## Crystals that contain ruthenium and their computed Drude plasma energy, minimum optical phonon frequency and maximum zone-centre phonon frequency without LO shift

The table below lists 18 crystals that contain ruthenium together with their Drude plasma energy, minimum optical phonon frequency and maximum zone-centre phonon frequency without LO shift, all of which were calculated with PBEsol in Quantum ESPRESSO 7.5.

\begin{tabular}{lrrrr}
\hline
crystal & structure & Drude plasma energy (eV) & min. optical phonon at Γ (cm⁻¹) & max. phonon at Γ, no LO shift (cm⁻¹) \\
\hline
RuMoSi & half-Heusler & 1.82 & 230.1 & 315.6 \\
NiRu & P4/mmm & 7.53 & 187.6 & 244.0 \\
RuO2 & rutile & 3.63 & 178.7 & 719.0 \\
AlGaRu2 & Heusler & 7.15 & 173.5 & 324.3 \\
NiRu & R-3m & 7.56 & 141.4 & 248.8 \\
NiRuSi4 & P4/mmm & 5.11 & 130.6 & 390.6 \\
PtRu2 & Immm & 7.02 & 130.2 & 214.2 \\
TiTaAlRu & P4mm & 4.15 & 127.6 & 291.1 \\
RhRu & R-3m & 9.39 & 127.4 & 216.9 \\
LaRu2Si2 & I4/mmm & 4.34 & 124.2 & 397.7 \\
TiGaRu2 & P4/mmm & 4.99 & 121.5 & 269.7 \\
RuMo & R-3m & 8.77 & 114.0 & 162.0 \\
AgRu & R-3m & 7.11 & 109.2 & 229.3 \\
Al3NiIrRu & P4mm & 4.59 & 108.5 & 407.6 \\
CuRu3 & P-6m2 & 6.65 & 105.8 & 287.9 \\
RuMoSiC & P3m1 & 3.91 & 101.7 & 593.7 \\
AlRu & NiAs type & 7.27 & 90.8 & 369.8 \\
TiCuRu2 & P4/mmm & 5.14 & 66.7 & 269.1 \\
\hline
\end{tabular}

The Drude plasma energy ranges from 1.82 eV for RuMoSi up to 9.39 eV for RhRu, so these two crystals mark the lowest and the highest Drude plasma energy in the table. On the whole, the Drude plasma energy and the maximum zone-centre phonon frequency without LO shift move in opposite directions: where the Drude plasma energy is higher, the maximum zone-centre phonon frequency without LO shift is mostly lower, with some exceptions. Compare Al3NiIrRu with RuMoSi: Al3NiIrRu has the higher Drude plasma energy, 4.59 eV against 1.82 eV, while its maximum zone-centre phonon frequency without LO shift of 407.6 cm⁻¹ is higher than the 315.6 cm⁻¹ of RuMoSi. AlRu and TiGaRu2 also do not follow the pattern, since AlRu has the higher Drude plasma energy of the two, 7.27 eV to 4.99 eV, while its maximum zone-centre phonon frequency without LO shift of 369.8 cm⁻¹ is higher than the 269.7 cm⁻¹ of TiGaRu2. Averaged over the 4 crystals that contain silicon, the Drude plasma energy comes to 3.79 eV. The remaining crystals give a mean of 6.50 eV.